## Computed density of states near the Fermi level, surface energy and mean nearest-neighbour distance of films with (0001) faces

I calculated the density of states near the Fermi level, surface energy and mean nearest-neighbour distance of 6 films with (0001) faces with PBE in VASP, and the results are in the table below.

| crystal | crystal structure | film | DOS within 0.2 eV of the Fermi level (states/eV per atom) | surface energy (J/m²) | mean nearest-neighbour distance (Å) |
|---|---|---|---|---|---|
| Ru(0001) | hcp | 6.4 Å | 0.95 | 2.545 | 2.600 |
| Rh(0001) | hcp | 6.6 Å | 2.19 | 2.028 | 2.675 |
| Ti3Sn(0001) | P6_3/mmc | 7.1 Å | 2.04 | 1.615 | 2.869 |
| Zr(0001) | hcp | 12.8 Å | 1.29 | 1.580 | 3.088 |
| LiZn3(0001) | P6_3/mmc | 8.7 Å | 0.32 | 0.729 | 2.727 |
| In(0001) | P6_3/mmc | 19.4 Å | 0.53 | 0.310 | 3.342 |

Crystals with a higher surface energy mostly have a smaller mean nearest-neighbour distance. Compare Ti3Sn(0001) and LiZn3(0001): the surface energy is higher for Ti3Sn(0001) (1.615 J/m², against 0.729 J/m²), but the mean nearest-neighbour distance is larger (2.869 Å, against 2.727 Å). Of all the crystals here, Ru(0001) has the highest surface energy (2.545 J/m²), while In(0001) has the lowest (0.310 J/m²).